Calculation of density, lattice parameter a and band gap for crystals of space group P-3m1 that contain nitrogen

The density, lattice parameter a and band gap of 11 crystals of space group P-3m1 that contain nitrogen were obtained from rSCAN calculations performed with VASP 6.6.1 and are collected in the table.

| crystal | density (g/cm³) | a (Å) | band gap (eV) |
|---|---|---|---|
| Sc2AlN3 | 4.26 | 3.0860 | 0.74 |
| YGa2N3 | 6.75 | 3.1804 | 1.59 |
| Sc2GaN3 | 5.20 | 3.1388 | 1.17 |
| Nb2CN | 8.08 | 3.0321 | 0.00 |
| YAl2N3 | 4.98 | 3.0775 | 0.94 |
| Y2AlN3 | 5.49 | 3.2934 | 0.86 |
| Sc2InN3 | 5.78 | 3.2349 | 1.39 |
| YIn2N3 | 7.53 | 3.3758 | 1.37 |
| Ta2CN | 14.84 | 3.0207 | 0.00 |
| AlGa2N3 | 6.42 | 2.9390 | 2.27 |
| YSc2N3 | 4.91 | 3.2780 | 0.35 |

No systematic dependence of the density on the lattice parameter a can be discerned from these data.